I ran rSCAN calculations in GPAW for 9 films that contain gallium, and the table collects the resulting band gap, electron affinity and ionisation energy. Before these calculations, the structures had been relaxed with a different method, PBE.

```
crystal,crystal structure,film,band gap (eV),electron affinity (eV),ionisation energy (eV)
Ga2O3(100),C2/m,12.1 Å,2.6,4.9,7.49
AlGa2P3(100),Cmc2_1,17.5 Å,1.9,3.9,5.77
AlGa2As3(100),Imm2,4.1 Å,2.0,3.7,5.70
GaAs(110),zinc blende,4.1 Å,1.8,3.8,5.57
GaP(10-10),wurtzite,13.4 Å,1.6,3.9,5.57
CsGaS2(001),C2/c,11.0 Å,3.0,2.5,5.53
GaCuSe2(110),I-42d,10.1 Å,1.2,4.3,5.41
Ga3Sb2As(110),–,"13 Å, As at the surface",0.6,4.2,4.88
GaSb(110),–,"13 Å, Sb at the surface",0.6,4.1,4.78
```

On the whole, the ionisation energy rises along with the band gap: where the band gap is larger, the ionisation energy is usually higher too. CsGaS2(001) goes against this. Its band gap is larger than that of AlGa2P3(100) (3.0 eV against 1.9 eV), yet its ionisation energy is lower (5.53 eV against 5.77 eV).